I calculated the Fermi velocity, shear modulus, bulk modulus and volume per atom of 16 crystals of space group P4/mmm with PBEsol in VASP and list the results in the table below.

| crystal | mean Fermi velocity (×10⁵ m/s) | shear modulus (GPa) | bulk modulus (GPa) | volume per atom (Å³) |
|---|---|---|---|---|
| ZrSiCN | 10.7 | 157.06 | 219.4 | 11.00 |
| LiMg | 9.1 | 16.79 | 26.2 | 19.89 |
| HgPbS2 | 7.2 | 25.11 | 66.2 | 22.97 |
| Ru2WMo | 5.2 | 130.99 | 317.9 | 14.46 |
| FePt2Mo | 4.5 | 139.17 | 261.1 | 14.15 |
| MnZn2 | 3.8 | 39.67 | 80.7 | 16.07 |
| LiVO2 | 3.6 | 77.11 | 197.8 | 8.07 |
| Zr2NiPd | 3.5 | 13.58 | 151.9 | 16.97 |
| NaSbTe2 | 3.5 | 16.25 | 44.3 | 29.28 |
| LiAsSe2 | 3.5 | 35.10 | 66.2 | 19.19 |
| NbCu2Ir | 3.5 | 51.49 | 216.6 | 13.73 |
| Ti2NiW | 3.3 | 60.51 | 183.6 | 14.38 |
| TaCrC2 | 3.1 | 190.55 | 285.4 | 10.02 |
| NiPt2Ru | 3.0 | 129.59 | 288.3 | 13.52 |
| ZrVSi2 | 2.9 | 36.20 | 126.4 | 16.74 |
| NiPt2Sn | 2.4 | 81.67 | 217.6 | 14.96 |

At the upper end of the shear modulus values lies TaCrC2 with 190.55 GPa. At the lower end lies Zr2NiPd with 13.58 GPa. As a rule, though not without exceptions, the crystals with a higher bulk modulus are also those whose shear modulus is higher. An exception is found for Zr2NiPd and LiAsSe2: the bulk modulus of Zr2NiPd is higher (151.9 GPa against 66.2 GPa), yet its shear modulus is lower (13.58 GPa against 35.10 GPa). A nearly identical bulk modulus (219.4 GPa for ZrSiCN, 217.6 GPa for NiPt2Sn) does not imply a similar shear modulus: the values are 157.06 GPa and 81.67 GPa. The 3 crystals that contain platinum have a mean shear modulus of 116.81 GPa, against 65.42 GPa for the rest.